# The electron affinity, ionisation energy and surface energy of films with (100) faces

Below are calculated values for 16 films with (100) faces. The table gives the electron affinity, ionisation energy and surface energy, computed with r2SCAN in the unnamed plane-wave code.

| crystal | crystal structure | film | electron affinity (eV) | ionisation energy (eV) | surface energy (J/m²) |
|---|---|---|---|---|---|
| Sc2GaN3(100) | Cmc2_1 | 10.7 Å | 1.7 | 3.1 | 1.7 |
| YSc2InN4(100) | I-4m2 | 6.9 Å | 2.6 | 3.8 | 1.1 |
| PbSe2(100) | I4/mcm | 9.6 Å | 4.7 | 4.7 | 0.4 |
| HfO2(100) | P4_2/nmc | 5.4 Å | 1.8 | 4.9 | 2.0 |
| Al4GaSb5(100) | Imm2 | 8.7 Å | 4.0 | 5.0 | 0.6 |
| Ga2InAs3(100) | I-4m2 | 8.3 Å | 3.9 | 5.1 | 0.6 |
| CuSbS2(100) | Pnma | 15.0 Å | 4.8 | 5.1 | 0.5 |
| HfSi4C5(100) | I-4 | 10.6 Å | 5.1 | 5.2 | 3.8 |
| Ag3PSe4(100) | Pmn2_1 | 3.9 Å | 4.0 | 5.5 | 0.4 |
| ZnHgSe2(100) | Pna2_1 | 3.6 Å | 4.0 | 5.7 | 0.2 |
| Al3In2P5(100) | Imm2 | 8.0 Å | 4.0 | 5.8 | 0.9 |
| Li2GeO3(100) | Cmc2_1 | 4.8 Å | 1.9 | 6.3 | 0.7 |
| ThHfSi2O8(100) | I-4m2 | 3.4 Å | 3.0 | 7.3 | 1.0 |
| LiGeBO4(100) | I-4 | 4.5 Å | 4.6 | 7.5 | 1.5 |
| ZrO2(100) | Pca2_1 | 13.1 Å | 3.5 | 7.5 | 1.5 |
| HfGeO4(100) | Cmmm | 9.9 Å | 6.7 | 8.0 | 1.2 |

Of all crystals in the table, HfSi4C5(100) has the highest surface energy and ZnHgSe2(100) the lowest. Here the surface energy and the electron affinity seem unrelated. Neither tracks the other in a clear way. The mean surface energy is 2.0 J/m² for the 4 crystals that contain hafnium, and 0.8 J/m² for the others.